Calculated density, formation energy and volume per atom for crystals with the cubic perovskite structure that contain oxygen

For 8 crystals with the cubic perovskite structure that contain oxygen, the density, formation energy and volume per atom were calculated at the WC level using SIESTA. The results are collected in the following table.

```json
[
  {"crystal": "BaZrO3", "density (g/cm³)": 6.24, "formation energy (eV/atom)": -3.5360, "volume per atom (Å³)": 14.7},
  {"crystal": "BaTiO3", "density (g/cm³)": 6.14, "formation energy (eV/atom)": -3.3862, "volume per atom (Å³)": 12.6},
  {"crystal": "KNbO3", "density (g/cm³)": 4.70, "formation energy (eV/atom)": -2.7749, "volume per atom (Å³)": 12.7},
  {"crystal": "BaMoO3", "density (g/cm³)": 7.16, "formation energy (eV/atom)": -2.6565, "volume per atom (Å³)": 13.0},
  {"crystal": "PbTiO3", "density (g/cm³)": 8.28, "formation energy (eV/atom)": -2.4900, "volume per atom (Å³)": 12.2},
  {"crystal": "BaGeO3", "density (g/cm³)": 6.98, "formation energy (eV/atom)": -2.2718, "volume per atom (Å³)": 12.3},
  {"crystal": "ScAgO3", "density (g/cm³)": 5.32, "formation energy (eV/atom)": -0.8567, "volume per atom (Å³)": 12.5},
  {"crystal": "AlAgO3", "density (g/cm³)": 4.89, "formation energy (eV/atom)": 0.0343, "volume per atom (Å³)": 12.4}
]
```

A larger volume per atom mostly goes with a lower formation energy in this table. Compare BaMoO3 and BaTiO3: the volume per atom is 13.0 Å³ for BaMoO3 and 12.6 Å³ for BaTiO3, so BaMoO3 has the larger volume per atom. Its formation energy, however, is higher: -2.6565 eV/atom against -3.3862 eV/atom. Reading down the volume per atom column, the largest value is that of BaZrO3, 14.7 Å³, and the smallest value is that of PbTiO3, 12.2 Å³.